We report here the elastic constant C33 and elastic constant C13 of 11 crystals of space group P3m1, each calculated with PET-OMat-S in UPET 0.3.1.

| crystal | C33 (GPa) | C13 (GPa) |
|---|---|---|
| ScAlSb2 | 76.63 | 35.35 |
| Si4Ge5Pb2C | 77.80 | 55.13 |
| NiPdTeSe | 132.61 | 85.78 |
| Si6Ge5Sn | 145.64 | 31.38 |
| Ni3CuAg2 | 225.81 | 89.80 |
| NbAl2Co8Ag | 255.57 | 110.87 |
| Ti4MoAs4C | 268.93 | 116.00 |
| FeCoPd | 285.50 | 118.31 |
| Ga5In3N8 | 298.96 | 75.74 |
| CuPtIr | 342.79 | 152.89 |
| WMoSi | 370.69 | 194.41 |

Of all entries, WMoSi has the highest elastic constant C33 (370.69 GPa) and ScAlSb2 the lowest (76.63 GPa). Across the table, elastic constant C13 and elastic constant C33 broadly rise together. One departure from this trend involves NbAl2Co8Ag and Ga5In3N8: although the elastic constant C13 of NbAl2Co8Ag is higher (110.87 GPa versus 75.74 GPa), its elastic constant C33, 255.57 GPa, is lower than that of Ga5In3N8, 298.96 GPa.